Listed: 14 crystals that contain carbon, with their bulk modulus, maximum zone-centre phonon frequency without LO shift, volume per atom and formation energy from PBE calculations in the unnamed code.

| crystal | structure | bulk modulus (GPa) | max. phonon at Γ, no LO shift (cm⁻¹) | volume per atom (Å³) | formation energy (eV/atom) |
|---|---|---|---|---|---|
| FeAgC2O6 | R-3 | 69.51 | 1324.47 | 11.28 | −1.14 |
| Si4GeC5 | P3m1 | 204.65 | 897.83 | 10.83 | −0.13 |
| Si6GeSnC6 | R3m | 162.26 | 855.16 | 12.45 | 0.16 |
| TiZnSeC | R3m | 54.16 | 790.77 | 18.06 | −0.02 |
| Si3GeSnC3 | P3m1 | 129.06 | 784.50 | 14.34 | 0.39 |
| TaSiC2 | P-4m2 | 192.91 | 693.35 | 12.50 | 0.17 |
| Zr3Ta2C5 | R-3m | 261.79 | 654.68 | 12.23 | −0.86 |
| HfVWC3 | P3m1 | 290.32 | 648.87 | 10.63 | −0.42 |
| CoAuSe2C2 | Pc | 111.07 | 596.65 | 13.76 | 0.75 |
| TaMoC2 | P4/mmm | 327.51 | 590.74 | 10.82 | −0.27 |
| ScNbInC | P6_3mc | 119.25 | 566.65 | 16.98 | −0.59 |
| In2CO | P3m1 | 96.04 | 510.28 | 17.06 | −0.07 |
| In2CN | R-3m | 137.48 | 484.86 | 13.59 | 0.92 |
| Ge2Pb3C | P3m1 | 41.62 | 425.91 | 28.67 | 0.77 |

Ge2Pb3C has the largest volume per atom in the table, 28.67 Å³, and HfVWC3 the smallest, 10.63 Å³. Volume per atom and bulk modulus mostly run opposite: a larger volume per atom usually means a lower bulk modulus. Counterexample: Si3GeSnC3 and FeAgC2O6. Volume per atom: 14.34 Å³ and 11.28 Å³. Bulk modulus: 129.06 GPa and 69.51 GPa. So Si3GeSnC3 has the larger volume per atom and yet the higher bulk modulus. Si4GeC5 and TaMoC2: volume per atom 10.83 Å³ and 10.82 Å³, bulk modulus 204.65 GPa and 327.51 GPa. Almost equal in the one, clearly apart in the other.